The table below holds calculated values of elastic constant C13, elastic constant C44 and volume per atom for 9 crystals of space group P3m1. All of them come from MACE-MPA-0+D3(BJ) runs in MACE 0.3.16.

```
crystal,C13 (GPa),C44 (GPa),volume per atom (Å³)
MgZnCd2Te4,27.4,10,33.0
GaIn3Te2SeS,11.9,6,30.4
Al2TeSe,13.3,11,27.5
MgZnCd2Se4,32.2,11,26.6
Hf2Se3S,6.8,11,23.3
MgZnCd2S4,42.9,12,23.1
MgZnCd2O4,83.3,15,14.2
LuYO3,110.7,91,13.0
Mg3BeO4,92.8,47,10.8
```

The elastic constant C13 peaks at 110.7 GPa for LuYO3 and bottoms out at 6.8 GPa for Hf2Se3S. In most pairs of crystals, the one with the higher elastic constant C13 also has the higher elastic constant C44.

Compare MgZnCd2Te4 with Hf2Se3S: MgZnCd2Te4 has the higher elastic constant C13 (27.4 GPa versus 6.8 GPa) but the lower elastic constant C44 (10 GPa versus 11 GPa). Crystals that contain oxygen (3 of them) reach a mean elastic constant C13 of 95.6 GPa, against 22.4 GPa for the rest.